## Minimum direct gaps for a set of crystals that contain sulfur

We calculated the minimum direct gaps of 11 crystals that contain sulfur. The method was r2SCAN, and the program was GPAW. The results fill the table below. The crystal structures were relaxed beforehand with a different method, PBE+D3(BJ). The mean atomic mass is not a calculated result. It follows directly from each formula.

| crystal | structure | mean atomic mass (u) | minimum direct gap (eV) |
|---|---|---|---|
| Au2WS4 | P-42m | 100.9 | 1.04 |
| WSeS | P3m1 | 98.3 | 0.83 |
| Ga2In2Se3S | P3m1 | 79.8 | 1.01 |
| Ga4TeSe2S | P3m1 | 74.6 | 1.02 |
| PtSnS4 | C2/m | 73.7 | 1.42 |
| WMo3Se2S6 | Pm | 68.5 | 1.46 |
| GaSBr | Pmmn | 60.6 | 1.77 |
| HfTiS4 | P2/m | 59.1 | 0.52 |
| MoS2 | P6_3/mmc | 53.4 | 1.81 |
| GaS | P-6m2 | 50.9 | 2.14 |
| AlPS4 | P-42c | 31.0 | 3.15 |

As a rule, the minimum direct gap goes down as the mean atomic mass goes up. It is a tendency, not a law. The tendency does not hold for Au2WS4 and HfTiS4. With 100.9 u against 59.1 u, Au2WS4 has the higher mean atomic mass, but with 1.04 eV against 0.52 eV, its minimum direct gap is larger.